### Results for films with (001) faces: mean nearest-neighbour distance and work function

Using VASP 6.6.1 at the PBE level, the mean nearest-neighbour distance and work function were computed for 7 films with (001) faces, and the table below reports them.

```
crystal           crystal structure                     film  mean nearest-neighbour distance (Å)  work function (eV)
Mg(001)                         fcc                   11.3 Å                                3.147                 3.5
Ru2W4Mo3(001)                     –  14 Å, Ru at the surface                                2.645                 4.3
In2Ni2PdSb2(001)                  –  10 Å, Pd at the surface                                2.635                 4.5
Al4Cu(001)                     C2/m                   11.9 Å                                2.645                 4.3
W3Si4As2(001)                     –  12 Å, As at the surface                                2.634                 4.9
LaSb(001)                 rock salt                   19.6 Å                                3.241                 3.8
W2Mo(001)                         –   14 Å, W at the surface                                2.684                 4.2
```

In general, a larger work function goes along with a smaller mean nearest-neighbour distance in these crystals, with some exceptions. One exception is LaSb(001) compared with Mg(001). Although the work function of LaSb(001) is larger, at 3.8 eV against 3.5 eV, its mean nearest-neighbour distance of 3.241 Å is larger than the 3.147 Å of Mg(001). Of the crystals in the table, W3Si4As2(001) has the largest work function, at 4.9 eV, and Mg(001) the smallest work function, at 3.5 eV.